This table records the volume per atom and density calculated for 13 crystals of space group Pm. VASP 6.6.1 was used with r2SCAN+D3(BJ) throughout. The mean atomic mass was obtained from the formula of each crystal, not from the calculations.

| crystal | volume per atom (Å³) | density (g/cm³) | mean atomic mass (u) |
|---|---|---|---|
| Ti2Sn2Se3S5 | 22.473 | 4.50 | 60.86 |
| SnSeS | 24.710 | 5.15 | 76.58 |
| Mo4Se7S | 20.147 | 6.65 | 80.72 |
| Ge5Sn3 | 26.941 | 5.54 | 89.91 |
| Mo4Te5S3 | 23.658 | 6.54 | 93.17 |
| Cu3Ag3Sn2 | 16.151 | 9.66 | 93.96 |
| Mo4Te3Se5 | 22.425 | 7.17 | 96.79 |
| Mo2Sn2Te5S3 | 26.303 | 6.12 | 96.96 |
| TaWSe3S | 20.730 | 8.46 | 105.63 |
| VMo3Te8 | 24.897 | 7.56 | 113.30 |
| W3MoTe4Se4 | 24.051 | 8.48 | 122.81 |
| BiSb3Te4Se2 | 31.427 | 6.57 | 124.26 |
| PtW2MoTe8 | 25.877 | 8.98 | 139.96 |

In most cases, a higher mean atomic mass went with a higher density. The tendency did not hold for BiSb3Te4Se2 and Cu3Ag3Sn2. BiSb3Te4Se2 had a mean atomic mass of 124.26 u and a density of 6.57 g/cm³, while Cu3Ag3Sn2 had 93.96 u and 9.66 g/cm³, so the higher mean atomic mass came with the lower density.

For BiSb3Te4Se2 the volume per atom was 31.427 Å³, and for Cu3Ag3Sn2 it was 16.151 Å³. This difference made BiSb3Te4Se2 the less dense of the two, even though its atoms were heavier. In the comparison of Mo2Sn2Te5S3 with Mo4Se7S, the tendency was broken as well. The mean atomic mass of Mo2Sn2Te5S3 was higher than that of Mo4Se7S (96.96 u against 80.72 u), but its density was lower (6.12 g/cm³ against 6.65 g/cm³). The atoms of Mo2Sn2Te5S3 were heavier than those of Mo4Se7S, yet Mo2Sn2Te5S3 was the less dense crystal. The reason was its larger volume per atom, 26.303 Å³ compared with 20.147 Å³. For Mo4Te5S3 the mean atomic mass was 93.17 u and the density 6.54 g/cm³. For Cu3Ag3Sn2 the mean atomic mass was almost the same, 93.96 u, while the density was clearly different, 9.66 g/cm³.